# Calculated volume per atom, formation energy and maximum atomic spin moment for crystals of space group P6/mmm

This page lists the volume per atom, formation energy and maximum atomic spin moment of 9 crystals of space group P6/mmm. I calculated all values with PBE in GPAW.

| crystal | volume per atom (Å³) | formation energy (eV/atom) | max. spin moment of an atom (μB) |
|---|---|---|---|
| TiFe6Si6 | 12.140 | −0.454 | 1.3 |
| TaFe6Si6 | 12.161 | −0.399 | 1.2 |
| HfFe6Si6 | 12.390 | −0.471 | 1.3 |
| ZrFe6Si6 | 12.445 | −0.490 | 1.3 |
| ScNi5 | 12.888 | −0.290 | 0.4 |
| FeSi | 13.149 | −0.297 | 1.2 |
| ScFe5 | 13.432 | −0.067 | 2.0 |
| YNi5 | 13.625 | −0.332 | 0.4 |
| LaYRu6Sn4 | 20.059 | −0.125 | 0.4 |

Of all entries, LaYRu6Sn4 has the largest volume per atom, at 20.059 Å³, and TiFe6Si6 has the smallest, at 12.140 Å³. On the whole, volume per atom rises with formation energy in this table, with some exceptions.

One exception is TiFe6Si6: its formation energy is higher than that of ZrFe6Si6 (−0.454 eV/atom against −0.490 eV/atom), yet its volume per atom is smaller (12.140 Å³ against 12.445 Å³). ScNi5 and YNi5 likewise do not fit. Of the two, ScNi5 has the higher formation energy, −0.290 eV/atom as opposed to −0.332 eV/atom, yet I get a volume per atom of 12.888 Å³ for ScNi5, which is smaller than the 13.625 Å³ of YNi5. Averaged over the 6 crystals that contain iron, the volume per atom is 12.620 Å³, against 15.524 Å³ for the rest.